Band gap, density of states near the Fermi level, density and volume per atom of crystals of space group Fm-3m

For each of 8 crystals of space group Fm-3m the table gives band gap, density of states near the Fermi level, density and volume per atom from PBEsol calculations run in SIESTA.

```
crystal    band gap (eV)  DOS within 0.2 eV of the Fermi level (states/eV per atom)  density (g/cm³)  volume per atom (Å³)
Rb2PbClF6          0.000                                                        0.8            4.113                  21.3
K2MoCl6            0.000                                                        0.5            2.819                  25.3
Ba2NiWS6           0.000                                                        0.4            5.654                  20.8
Li3Ag              0.000                                                        0.4            3.388                  15.8
Ca2TiMoO6          0.000                                                        0.3            4.538                  11.7
CuAu7              0.000                                                        0.3           18.159                  16.5
Sr2NbPbO6          0.000                                                        0.2            6.305                  15.0
Au3Si              0.000                                                        0.2           15.145                  17.0
```

In this table, a higher density of states near the Fermi level usually comes with a lower density. The tendency fails for CuAu7 compared with Sr2NbPbO6. Its density of states near the Fermi level is higher (0.3 states/eV per atom against 0.2 states/eV per atom), but its density is higher (18.159 g/cm³ against 6.305 g/cm³). The density is highest for CuAu7 (18.159 g/cm³) and lowest for K2MoCl6 (2.819 g/cm³). With PBEsol, calculated band gaps usually come out smaller than in experiment.